# Density and effective electron mass of crystals that contain barium

The table holds calculated density and effective electron mass of 12 crystals that contain barium. Method: PBEsol. Program: GPAW.

| crystal | density (g/cm³) | electron mass (mₑ) |
|---|---|---|
| Ba2HfGeO6 (P4/mmm) | 7.8 | 0.295 |
| Ba2SnO4 (I4/mmm) | 6.7 | 0.375 |
| BaTi2PbO6 (Pmc2_1) | 7.1 | 0.744 |
| BaAl2SnO6 (R32) | 6.1 | 0.189 |
| BaSnTe2 (R-3m) | 5.8 | 0.194 |
| Ba2GeTe3 (P-3m1) | 5.6 | 0.211 |
| BaSr2Ti3O9 (P-3m1) | 5.5 | 0.550 |
| Ba3Zr2SnO9 (P-3m1) | 6.6 | 0.762 |
| BaSrZrPbO6 (F-43m) | 7.0 | 0.377 |
| RbBaI3 (Pnma) | 4.4 | 0.987 |
| BaSrTi2O6 (Amm2) | 5.6 | 0.614 |
| Ba2ZnGe2O7 (P-42_1m) | 5.1 | 0.371 |

The effective electron mass varies without clear relation to the density. The effective electron mass is largest for RbBaI3 (0.987 mₑ) and smallest for BaAl2SnO6 (0.189 mₑ).